**Table of mean nearest-neighbour distance, degree of spin polarisation near the Fermi level and formation energy for crystals that contain cobalt**

We calculated the mean nearest-neighbour distance, degree of spin polarisation near the Fermi level and formation energy of 10 crystals that contain cobalt with PBE, using Quantum ESPRESSO 7.5. The results are listed below.

```
crystal    structure  mean nearest-neighbour distance (Å)  degree of spin polarisation (%)  formation energy (eV/atom)
Al2Co          P-3m1                               2.4571                               10                       -0.20
Fe2Co3Pt3      P-4m2                               2.6058                               59                       -0.14
MnFe4Co2        Fmm2                               2.4475                                4                        0.02
CoNi2Cu        P-6m2                               2.4746                               71                        0.02
Al2Co2Cu        R-3m                               2.4741                               58                        0.04
CoNi2Pd        P-6m2                               2.4893                               71                        0.06
Co2Ir         I4/mmm                               2.5239                               21                        0.07
NbCo2Ni       P4/mmm                               2.5066                               51                        0.09
CoNiRu2         Pmmm                               2.5826                                6                        0.17
CoRu            Cmme                               2.4873                               31                        0.39
```

The mean nearest-neighbour distance does not follow the degree of spin polarisation near the Fermi level in any clear way here.